### Table of band gaps for crystals of four elements

Below are 13 crystals of four elements. We calculated their band gaps with LDA, using ABINIT. Structure relaxation was a separate step. It used another method, PBEsol. The column with mean atomic mass is not a result of the calculations. It follows directly from the formula.

| crystal | structure | mean atomic mass (u) | band gap (eV) |
|---|---|---|---|
| BaSrMg4Sb4 | C2/m | 80.92 | 0.841 |
| Ba2CuBrO2 | R-3m | 75.02 | 2.204 |
| HfCrNO | R3m | 65.12 | 0.000 |
| AlGaSbP | Pmm2 | 62.36 | 0.178 |
| Ba2HfTiO6 | Fm-3m | 59.70 | 2.403 |
| BaTi2PbO6 | Pmm2 | 53.63 | 2.005 |
| HfZn2SnO6 | R3 | 52.40 | 2.683 |
| Ti2Ni2SiGe | P-4m2 | 52.31 | 0.731 |
| Y2InCu3O6 | C2/m | 48.27 | 1.884 |
| Mg2HfTiO6 | P4/mmm | 37.10 | 0.728 |
| NaLi2Rh3O6 | C2/m | 36.80 | 1.221 |
| Ca2CuCl2O2 | I4/mmm | 35.23 | 0.000 |
| LiGeBO4 | I-4 | 22.05 | 4.594 |

Plot mean atomic mass against band gap for these crystals. The points show no clear pattern. Split the table into two groups. The 10 crystals that contain oxygen have a mean band gap of 1.772 eV. The rest have a mean of 0.583 eV.